Computed values for crystals that contain lead: band gap and effective hole mass

For 12 crystals that contain lead, the band gap and effective hole mass were calculated with SCAN, using VASP, and are collected in the table below. All crystal structures had first been relaxed with r2SCAN, and the calculations start from these. The mean atomic mass is not a result of the calculations. It follows directly from the chemical formula.

```
crystal	structure	band gap (eV)	mean atomic mass (u)	hole mass (mₑ)
Si2GePbO8	P3m1	1.252	39	2.31
Ca2PbO4	Pbam	1.824	50	1.81
Nb2Pb4O9	P-3m1	2.586	77	1.52
CaZr2PbO6	I-42m	3.648	53	1.36
HfSi3PbO9	P-6c2	3.936	44	1.14
Sn9Pb3O16	C222	0.412	69	0.93
LaTiAlPbO6	P4_2/mmc	2.551	52	0.90
MgZn2PbTe4	P-4m2	0.935	109	0.67
Cd2PbS3	P-3m1	0.876	88	0.54
Mg2PbS3	P-3m1	1.509	59	0.42
Pb5TeSe2S2	I-4m2	0.340	139	0.29
MgPb2TeSe2	I4/mmm	0.635	121	0.26
```

As a tendency, a higher mean atomic mass goes with a smaller effective hole mass. A few crystals may depart from it. Compare Nb2Pb4O9 with LaTiAlPbO6: the mean atomic mass is higher for Nb2Pb4O9 (77 u) than for LaTiAlPbO6 (52 u), while the effective hole mass of Nb2Pb4O9 (1.52 mₑ) is larger than that of LaTiAlPbO6 (0.90 mₑ). This is an exception to the tendency.